## Calculated density, Young's modulus and formation energy of crystals that contain cadmium

We calculated the density, Young's modulus and formation energy of 6 crystals that contain cadmium with revPBE, using SIESTA 5.4.2. The values are collected below.

| crystal | structure | density (g/cm³) | Young's modulus (GPa) | formation energy (eV/atom) |
|---|---|---|---|---|
| CaCdSeS | Pmm2 | 3.4 | 23 | -1.2543 |
| CdHgSeS | Pmm2 | 6.0 | 37 | -0.4864 |
| GaInCdSe4 | I-4 | 4.9 | 39 | -0.6422 |
| MgCdSeS | Pmm2 | 3.7 | 44 | -0.9857 |
| CdPbTe2 | R-3m | 7.2 | 46 | -0.3624 |
| CdPbSe2 | R-3m | 7.2 | 56 | -0.5601 |

The Young's modulus and the density tend to rise together: where the Young's modulus is higher, the density is usually higher. Compare MgCdSeS and CdHgSeS: the Young's modulus of MgCdSeS is higher (44 GPa against 37 GPa), while its density of 3.7 g/cm³ is lower than the 6.0 g/cm³ of CdHgSeS. Across the table the Young's modulus ranges from 23 GPa for CaCdSeS to 56 GPa for CdPbSe2.